Listed here are 12 crystals of four elements together with their net spin moments per atom, which were obtained from vdW-DF-C09 calculations in SIESTA. As for the mean atomic mass, it is fixed by the formula and does not depend on the calculations.

| crystal | structure | mean atomic mass (u) | net moment per atom (μB) |
|---|---|---|---|
| CaCu3Ru4O12 | Im-3 | 41.3 | 0.00 |
| BaMnIrAs2 | I-4m2 | 106.9 | 0.49 |
| NiGeP2Se6 | C2 | 66.7 | 0.19 |
| BaCu3Ru4O12 | Im-3 | 46.2 | 0.00 |
| ScFeBi2O6 | R-3 | 61.5 | 0.49 |
| FeMoBiP | Pm | 97.9 | 0.24 |
| SrCu3Ru4O12 | Im-3 | 43.7 | 0.00 |
| Cs2MnTlH6 | Fm-3m | 53.1 | 0.35 |
| LiFeAs2O7 | C2 | 29.5 | 0.45 |
| Ti2ReWS8 | P-6m2 | 60.2 | 0.03 |
| VMnB2O6 | R-3 | 22.3 | 0.60 |
| Cs2MnTlF6 | Fm-3m | 63.9 | 0.40 |

A mean net spin moment per atom of 0.00 μB is found for the 3 entries that contain ruthenium, while the remaining entries give 0.36 μB. Here the net spin moment per atom and the mean atomic mass appear to be largely unrelated.